For 15 films that contain chlorine we calculated the ionisation energy, electron affinity, band gap and surface energy with PBE, using VASP, and collected the results in the table below.

| crystal | crystal structure | film | ionisation energy (eV) | electron affinity (eV) | band gap (eV) | surface energy (J/m²) |
|---|---|---|---|---|---|---|
| Na2BrCl(11-20) | R-3m | 10.4 Å | 6.03 | 2.2 | 3.8 | 0.28 |
| K4NaCl5(11-20) | R-3m | 6.6 Å | 5.71 | 1.6 | 4.1 | 0.26 |
| Ag3BrCl2(100) | Immm | 8.0 Å | 5.79 | 4.6 | 1.2 | 0.24 |
| LiAg3Cl4(100) | C2/m | 6.4 Å | 5.89 | 3.8 | 2.1 | 0.22 |
| Na2MnCl4(010) | Pbam | 6.0 Å | 5.41 | 3.4 | 2.0 | 0.22 |
| LiCl(11-20) | wurtzite | 13.7 Å | 7.58 | 1.7 | 5.9 | 0.20 |
| CsK3Cl4(11-20) | R-3m | 4.6 Å | 5.94 | 1.4 | 4.5 | 0.19 |
| Na3I2Cl(11-20) | P-3m1 | 4.4 Å | 5.95 | 2.3 | 3.6 | 0.15 |
| Rb2BrCl(110) | P4/mmm | 8.7 Å | 5.34 | 1.5 | 3.8 | 0.15 |
| RbNaICl(110) | P4mm | 6.5 Å | 5.91 | 1.9 | 4.1 | 0.09 |
| Li2BrCl(110) | P4/mmm | 10.7 Å | 6.89 | 1.6 | 5.3 | 0.08 |
| Cs2SnCl6(100) | Fm-3m | 7.6 Å | 7.17 | 4.3 | 2.9 | 0.08 |
| NaLiCl2O8(010) | Amm2 | 10.2 Å | 7.64 | 2.3 | 5.3 | 0.08 |
| CsTlICl(110) | P4mm | 7.0 Å | 5.02 | 1.7 | 3.3 | 0.06 |
| Cu3Ag2BrCl4(11-20) | R3m | 5.9 Å | 5.52 | 4.2 | 1.4 | -0.06 |

In this table the surface energy and the band gap show no clear relation. Of the crystals listed, Na2BrCl(11-20) has the highest surface energy (0.28 J/m²) and Cu3Ag2BrCl4(11-20) the lowest (-0.06 J/m²).